Crystals of space group Cmcm and their calculated formation energy, bulk modulus and shear modulus

What you see in the table are the formation energy, bulk modulus and shear modulus of 13 crystals of space group Cmcm, calculated with PBEsol using GPAW 26.7.0. The mean atomic mass is not a calculated result. It follows directly from the formula.

```
crystal   formation energy (eV/atom)  mean atomic mass (u)  bulk modulus (GPa)  shear modulus (GPa)
K2AgAs                       -0.3752                  65.2                23.1                11.94
MgTeO4                       -1.5324                  36.0                56.0                33.06
CsSrCl3                      -2.3605                  65.4                18.9                 7.76
MgZnHF3                      -2.1597                  24.6                87.4                38.15
LiAgS                        -0.6149                  49.0                22.9                 7.83
CuAgS                        -0.1011                  67.8                53.1                17.09
NaMgF3                       -3.1969                  20.9                65.4                32.41
Al3Sb2As                     -0.0775                  66.6                71.4                22.75
AgAuS                         0.0636                 112.3                39.6                12.78
K2NiAs2                      -0.4000                  57.3                23.6                13.24
SnSbClO2                     -1.3032                  61.6                60.9                29.04
BiCN2F                       -0.4960                  53.6                78.1                41.77
K2AuAs                       -0.4861                  87.5                23.2                11.07
```

In general, a higher bulk modulus comes with a higher shear modulus in this table, with some exceptions. One pair that breaks the pattern is Al3Sb2As and MgTeO4. The bulk modulus of Al3Sb2As is 71.4 GPa and that of MgTeO4 is 56.0 GPa, yet the shear modulus of Al3Sb2As, 22.75 GPa, is lower than the 33.06 GPa of MgTeO4. Averaged over the 3 crystals that contain fluorine, the bulk modulus is 77.0 GPa. Over the remaining crystals it is 39.3 GPa.